Calculated Fermi velocity and density of states near the Fermi level for crystals that contain scandium

Below you'll find Fermi velocity and density of states near the Fermi level of 9 crystals that contain scandium, as calculated with r2SCAN in VASP. Before these runs, all structures were relaxed with PBEsol. Unlike the other columns, the mean atomic mass follows from the formula alone.

| crystal | mean atomic mass (u) | mean Fermi velocity (×10⁵ m/s) | DOS within 0.2 eV of the Fermi level (states/eV per atom) |
|---|---|---|---|
| ScSe (rock salt) | 62 | 6.98 | 0.566 |
| ScAu2 (I4/mmm) | 146 | 6.11 | 0.331 |
| ScCu2 (I4/mmm) | 57 | 5.42 | 0.346 |
| ScTa (P4/mmm) | 113 | 3.67 | 1.001 |
| Li2Sc (I4/mmm) | 20 | 3.19 | 0.744 |
| ScTiCu2 (P4/mmm) | 55 | 2.98 | 0.854 |
| ScTiGa2 (Pmm2) | 58 | 2.46 | 0.997 |
| ScVAs2 (R-3m) | 61 | 2.14 | 0.821 |
| Sc3Sn (Cu3Au type) | 63 | 2.04 | 1.964 |

The highest Fermi velocity in the table belongs to ScSe at 6.98 ×10⁵ m/s, and the lowest to Sc3Sn at 2.04 ×10⁵ m/s. By and large, the density of states near the Fermi level is lower for crystals whose Fermi velocity is higher. An exception shows up with ScTa, whose Fermi velocity of 3.67 ×10⁵ m/s is higher than that of ScVAs2 (2.14 ×10⁵ m/s). Its density of states near the Fermi level, 1.001 states/eV per atom, is nonetheless higher than the 0.821 states/eV per atom of ScVAs2.